# Crystals that contain selenium: effective hole mass and band gap

Here we give the effective hole mass and band gap of 6 crystals that contain selenium. The values come from PBEsol calculations in PySCF 2.15.1. The structures used here come from an earlier relaxation with PBE+D3(BJ). The mean atomic mass needs no calculation. The formula fixes it.

| crystal | structure | mean atomic mass (u) | hole mass (mₑ) | band gap (eV) |
|---|---|---|---|---|
| W3MoTe4Se4 | Pm | 123 | 1.0 | 0.684 |
| W3MoTe3Se4S | Pm | 115 | 1.0 | 0.592 |
| W3MoTe2Se4S2 | Pm | 107 | 0.9 | 0.571 |
| W3MoTeSe4S3 | Pm | 99 | 0.8 | 0.638 |
| W3MoSe4S4 | P3m1 | 91 | 0.7 | 0.700 |
| W2Mo2SeS7 | P3m1 | 72 | 0.8 | 0.600 |

In most cases, a crystal with a higher mean atomic mass also has a larger effective hole mass. This is a tendency, not a law. Compare W3MoSe4S4 and W2Mo2SeS7: mean atomic mass 91 u and 72 u, effective hole mass 0.7 mₑ and 0.8 mₑ. Here the crystal with the higher mean atomic mass has the smaller effective hole mass, against the trend.

With PBEsol, calculated band gaps usually come out smaller than measured band gaps. Not every crystal here may be possible to make. Calculations of this kind cannot tell, and some are known only on paper.